The table below lists the formation energy, mean nearest-neighbour distance and band gap of 10 crystals of space group R-3m, all calculated with PW91 in SIESTA 5.4.2.

```
crystal      formation energy (eV/atom)  mean nearest-neighbour distance (Å)  band gap (eV)
La4HfTi3O14                     -3.4605                               2.0877          2.959
ScAuO2                          -2.3646                               2.0913          1.714
Mg2Ga3InO8                      -2.1660                               2.0394          2.384
HfNbN2                          -1.6220                               2.2378          0.000
YAlN2                           -1.5061                               2.2257          0.731
CuRhO2                          -0.6691                               1.9094          0.663
Pb2SeS                          -0.6442                               3.0510          0.565
CuPt                            -0.1600                               2.6785          0.000
ZrAlC2                          -0.1520                               2.2532          0.000
Cu3Au3Sn2                        0.0551                               2.7707          0.000
```

The mean band gap is 1.930 eV among the 4 crystals that contain oxygen, compared with 0.216 eV among the rest. As a rule of thumb, the formation energy tends to be lower where the band gap is larger. There are exceptions. Not all crystals follow this pattern. The band gap is larger for Pb2SeS (0.565 eV) than for HfNbN2 (0.000 eV), whereas the formation energy of Pb2SeS (-0.6442 eV/atom) is higher than that of HfNbN2 (-1.6220 eV/atom).

Band gaps from PW91 are typically smaller than measured band gaps.